**Selected crystals that contain cobalt: calculated volume per atom and elastic constant C12**

The table lists the volume per atom and elastic constant C12 of 9 crystals that contain cobalt, calculated with PET-OMat-S in UPET 0.3.1.

| crystal | structure | volume per atom (Å³) | C12 (GPa) |
|---|---|---|---|
| FeCoB2 | I-4m2 | 7.90 | 202 |
| CoCuAuSn | P3m1 | 17.47 | 95 |
| GaFe2Co3 | P4/mmm | 11.68 | 143 |
| CoCu6Pt | P-6m2 | 12.33 | 133 |
| CoNi6Pt | Fm-3m | 11.51 | 158 |
| MnCo2Ni4Ru | P-4m2 | 11.50 | 132 |
| ThCo2 | P6/mmm | 17.86 | 110 |
| NbCo6Mo | P4/mmm | 11.79 | 165 |
| Fe4Co3Ni | Im-3m | 11.47 | 163 |

Extremes of elastic constant C12: maximum 202 GPa (FeCoB2), minimum 95 GPa (CoCuAuSn). The table shows a broad inverse relation between elastic constant C12 and volume per atom: a higher elastic constant C12 usually accompanies a smaller volume per atom. The trend does not hold for NbCo6Mo relative to MnCo2Ni4Ru: elastic constant C12 165 GPa against 132 GPa, volume per atom 11.79 Å³ against 11.50 Å³. The crystal with the higher elastic constant C12 thus has the larger volume per atom. Averaged over the 3 crystals that contain iron, the elastic constant C12 is 169 GPa. The average over the others is 132 GPa.